Longitudinal speed of sound, elastic constant C12 and Poisson's ratio in a set of crystals that contain nickel

We calculated the longitudinal speed of sound, elastic constant C12 and Poisson's ratio of 9 crystals that contain nickel with MEAM in LAMMPS 22 Jul 2025, and the table collects the results.

| crystal | structure | longitudinal speed of sound (km/s) | C12 (GPa) | Poisson's ratio |
|---|---|---|---|---|
| CoNi | P4/mmm | 6.2 | 108.8 | 0.2977 |
| CoNi3 | I4/mmm | 6.0 | 156.9 | 0.2938 |
| Fe2CoNi | P-6m2 | 5.9 | 155.8 | 0.3385 |
| MnFeCo3Ni3 | P4mm | 5.9 | 151.2 | 0.3169 |
| TiNi3 | Cu3Au type | 5.8 | 133.7 | 0.3041 |
| CrNi3 | P-6m2 | 5.7 | 146.9 | 0.3224 |
| Fe4Ni | R-3m | 5.5 | 139.3 | 0.3654 |
| Ni2Pd | P-3m1 | 5.3 | 142.2 | 0.3293 |
| NiCu4 | R-3m | 5.1 | 110.6 | 0.3281 |

Of all entries, CoNi has the highest longitudinal speed of sound (6.2 km/s) and NiCu4 has the lowest (5.1 km/s). The Poisson's ratio and the longitudinal speed of sound tend to move in opposite directions: a higher Poisson's ratio usually means a lower longitudinal speed of sound.

For Fe2CoNi and CrNi3, the Poisson's ratio is 0.3385 and 0.3224, and the longitudinal speed of sound is 5.9 km/s and 5.7 km/s. Here the crystal with the higher Poisson's ratio has the higher longitudinal speed of sound, against the tendency. The 4 crystals that contain cobalt have a mean longitudinal speed of sound of 6.0 km/s, the others one of 5.5 km/s.